Calculations with mBJ in VASP 6.6.1 provide the maximum atomic spin moment and maximum gap near the Fermi level of 10 point defects in crystals that contain oxygen, which are set out in the table below. Before these calculations were carried out, the crystal structures had been relaxed with a different method, PBEsol.

```
crystal    crystal structure                                                               defect  max. spin moment of an atom (μB)  max. gap near the Fermi level (eV)
Ta2O5                   Pbam                                           As-doped, cell of 28 atoms                              0.49                                 2.6
TiO2                P4_2/mnm                                         Ti vacancy, cell of 23 atoms                              0.71                                 0.9
ZnO                     Imm2                       25% N, −4.5% biaxial strain in the (110) plane                              0.49                                 0.8
AlGaO3                   R32                                                               25% Ge                              0.46                                 3.6
K3BiO3                 P2_13                                           Pb-doped, cell of 28 atoms                              0.26                                 2.8
ScAlBi2O6                R-3                                           Pb-doped, cell of 40 atoms                              0.21                                 2.6
La3YO6                    Cm                                                              16.7% N                              0.55                                 2.0
LiTaO3                   R3c                                           Zr-doped, cell of 40 atoms                              0.17                                 4.7
Ag2O                P4_2/nnm  Pt-doped, −0.8% biaxial strain in the (001) plane, cell of 24 atoms                              0.51                                 0.4
Sr2NiWO6                I4/m                                            V-doped, cell of 40 atoms                              1.67                                 1.8
```

Looking across the table, the maximum atomic spin moment is mostly smaller where the maximum gap near the Fermi level is larger, even if this does not hold for every pair of crystals. The comparison between V-doped Sr2NiWO6 and Pt-doped Ag2O does not fit this picture. The maximum gap near the Fermi level of V-doped Sr2NiWO6 is 1.8 eV, larger than the 0.4 eV of Pt-doped Ag2O, but the maximum atomic spin moment of V-doped Sr2NiWO6 is larger, at 1.67 μB compared with 0.51 μB. The comparison of La3YO6 with 16.7% N with ZnO with 25% N gives a further exception. Here the larger maximum gap near the Fermi level belongs to La3YO6 with 16.7% N (2.0 eV, against 0.8 eV for ZnO with 25% N), while the maximum atomic spin moment of La3YO6 with 16.7% N, at 0.55 μB, is larger than the 0.49 μB found for ZnO with 25% N. Of all the crystals listed, Zr-doped LiTaO3 shows the largest maximum gap near the Fermi level (4.7 eV), while the smallest maximum gap near the Fermi level belongs to Pt-doped Ag2O (0.4 eV).